The table below lists the surface energy, mean nearest-neighbour distance and density of states near the Fermi level of 9 films with (110) faces, all calculated with PBEsol in Quantum ESPRESSO 7.5.

| crystal | crystal structure | film | surface energy (J/m²) | mean nearest-neighbour distance (Å) | DOS within 0.2 eV of the Fermi level (states/eV per atom) |
|---|---|---|---|---|---|
| NbW4(110) | I4/mmm | 4.5 Å | 3.3 | 2.5820 | 1.112 |
| Fe2CoNi2(110) | I4mm | 5.2 Å | 2.8 | 2.4254 | 1.087 |
| W6C5(110) | C2/m | 4.4 Å | 2.8 | 2.0161 | 0.546 |
| FeCo(110) | CsCl type | 9.9 Å | 2.6 | 2.3881 | 0.638 |
| MoSiGe(110) | I4mm | 4.6 Å | 2.1 | 2.5114 | 0.737 |
| NiCu5(110) | P4/mmm | 3.6 Å | 2.0 | 2.4238 | 0.788 |
| TiVN2(110) | P4/mmm | 6.2 Å | 1.3 | 2.0025 | 0.641 |
| NiRuSi2(110) | P4/mmm | 6.2 Å | 1.3 | 2.4214 | 0.521 |
| AuW(110) | CsCl type | 18.1 Å | -0.2 | 2.7419 | 1.036 |

- Broadly speaking, crystals whose density of states near the Fermi level is higher mostly have a larger mean nearest-neighbour distance too.
- This does not hold for TiVN2(110) and NiRuSi2(110). The density of states near the Fermi level of TiVN2(110) is higher (0.641 states/eV per atom against 0.521 states/eV per atom), but its mean nearest-neighbour distance of 2.0025 Å is smaller than the 2.4214 Å of NiRuSi2(110).
- The density of states near the Fermi level is highest for NbW4(110) and lowest for NiRuSi2(110), at 1.112 states/eV per atom and 0.521 states/eV per atom respectively.